This entry covers 8 crystals of space group P4mm. Their effective hole mass and density come from LDA calculations run in SIESTA 5.4.2.

| crystal | hole mass (mₑ) | density (g/cm³) |
|---|---|---|
| MgZrO3 | 1.80 | 4.0 |
| Mg4Te2SeS | 0.54 | 4.3 |
| ZnSnO2 | 1.53 | 5.7 |
| CaTaNO2 | 0.54 | 7.0 |
| SrTaNO2 | 0.54 | 8.1 |
| PbTiO3 | 0.43 | 8.4 |
| BaTaNO2 | 0.47 | 8.9 |
| HfPbO3 | 0.52 | 10.5 |

- The largest effective hole mass belongs to MgZrO3, and the smallest to PbTiO3.
- As a rule, the density goes down as the effective hole mass goes up, though not in every case.
- It does not hold for HfPbO3 and PbTiO3. Here the crystal with the larger effective hole mass, HfPbO3 (0.52 mₑ against 0.43 mₑ), is also the one whose density is higher (10.5 g/cm³ against 8.4 g/cm³).